**Table of band gap and electron affinity for films with (110) faces**

The table holds calculated band gap and electron affinity. It covers 8 films with (110) faces. The method is PBE, and the program is GPAW 26.7.0. The structures used here come from an earlier relaxation with PBEsol.

```
crystal      crystal structure             film  band gap (eV)  electron affinity (eV)
InTe(110)                 C2/m           12.4 Å          0.247                     4.9
BAs(110)           zinc blende            6.8 Å          0.430                     4.8
PbTe(110)            rock salt           13.6 Å          0.722                     4.0
SiSn(110)          zinc blende  8.5 Å, H-capped          1.238                     3.3
CdTe(110)          zinc blende           11.5 Å          1.403                     3.8
NaC(110)              I4_1/acd            9.5 Å          3.342                     1.5
LiF(110)             rock salt           21.3 Å          6.111                     1.0
K2SiF6(110)              Fm-3m            8.6 Å          6.513                     1.6
```

A larger band gap tends to go with a smaller electron affinity. Compare CdTe(110) with SiSn(110). The band gap of CdTe(110), 1.403 eV, is larger than the 1.238 eV of SiSn(110). The electron affinity of CdTe(110), 3.8 eV, is larger than the 3.3 eV of SiSn(110). This goes against the tendency. The mean band gap is 0.791 eV for the 3 crystals that contain tellurium. For the remaining crystals it is 3.527 eV.